### Computed work function and density of states near the Fermi level for films with (100) faces that contain bismuth

Calculations with r2SCAN in VASP 6.6.1 gave the work function and density of states near the Fermi level listed here for 6 films with (100) faces that contain bismuth. Before these calculations, the crystal structures were relaxed with PBE.

```json
[
  {"crystal": "La2BiO2(100)", "crystal structure": "I4/mmm", "film": "4.1 Å", "work function (eV)": 3.643, "DOS within 0.2 eV of the Fermi level (states/eV per atom)": 0.410},
  {"crystal": "SnBi(100)", "crystal structure": "I-4m2", "film": "12.4 Å", "work function (eV)": 4.075, "DOS within 0.2 eV of the Fermi level (states/eV per atom)": 0.476},
  {"crystal": "PdBi2(100)", "crystal structure": "I4/mmm", "film": "6.7 Å", "work function (eV)": 4.233, "DOS within 0.2 eV of the Fermi level (states/eV per atom)": 0.520},
  {"crystal": "CaMnBi2(100)", "crystal structure": "P4/nmm", "film": "9.1 Å", "work function (eV)": 3.805, "DOS within 0.2 eV of the Fermi level (states/eV per atom)": 0.548},
  {"crystal": "InNi2Bi(100)", "crystal structure": "Pmn2_1", "film": "6.1 Å", "work function (eV)": 4.427, "DOS within 0.2 eV of the Fermi level (states/eV per atom)": 0.726},
  {"crystal": "SrLaBi(100)", "crystal structure": "I4/mmm", "film": "4.9 Å", "work function (eV)": 2.765, "DOS within 0.2 eV of the Fermi level (states/eV per atom)": 1.790}
]
```

SrLaBi(100) had the highest density of states near the Fermi level, 1.790 states/eV per atom, and La2BiO2(100) the lowest, 0.410 states/eV per atom. We saw no clear link between the density of states near the Fermi level and the work function of these crystals.